Crystals with the rock-salt structure compared by lattice parameter a and density

The following values of the lattice parameter a and density refer to 14 crystals with the rock-salt structure and were obtained from revPBE calculations performed with GPAW. The column giving the mean atomic mass follows from the formula and therefore carries no computational uncertainty.

| crystal | mean atomic mass (u) | a (Å) | density (g/cm³) |
|---|---|---|---|
| ScS | 38.5 | 5.25 | 3.5 |
| AlN | 20.5 | 4.09 | 4.0 |
| YSb | 105.3 | 6.24 | 5.8 |
| FeO | 35.9 | 4.35 | 5.8 |
| AgBr | 93.9 | 5.95 | 5.9 |
| SnTe | 123.2 | 6.45 | 6.1 |
| CoO | 37.5 | 4.29 | 6.3 |
| SnAs | 96.8 | 5.84 | 6.5 |
| PbS | 119.6 | 6.05 | 7.2 |
| HgS | 116.3 | 5.63 | 8.7 |
| InPd | 110.6 | 5.53 | 8.7 |
| NbW | 138.4 | 5.38 | 11.8 |
| HfC | 95.3 | 4.68 | 12.4 |
| HfN | 96.2 | 4.57 | 13.4 |

At the upper end of the lattice parameter a values stands SnTe, with 6.45 Å. At the lower end stands AlN, with 4.09 Å. In general, a higher mean atomic mass goes together with a larger lattice parameter a in this set, although the relation is not strict. The tendency does not hold for NbW and YSb. With a mean atomic mass of 138.4 u, NbW exceeds YSb (105.3 u) in this respect, but its lattice parameter a of 5.38 Å is smaller than that of YSb, which is 6.24 Å. InPd and AgBr likewise depart from the tendency: InPd has the higher mean atomic mass (110.6 u against 93.9 u), but its lattice parameter a of 5.53 Å is smaller than that of AgBr, which is 5.95 Å. For AgBr and HfC the mean atomic mass is nearly identical (93.9 u and 95.3 u), while the lattice parameter a differs noticeably (5.95 Å and 4.68 Å).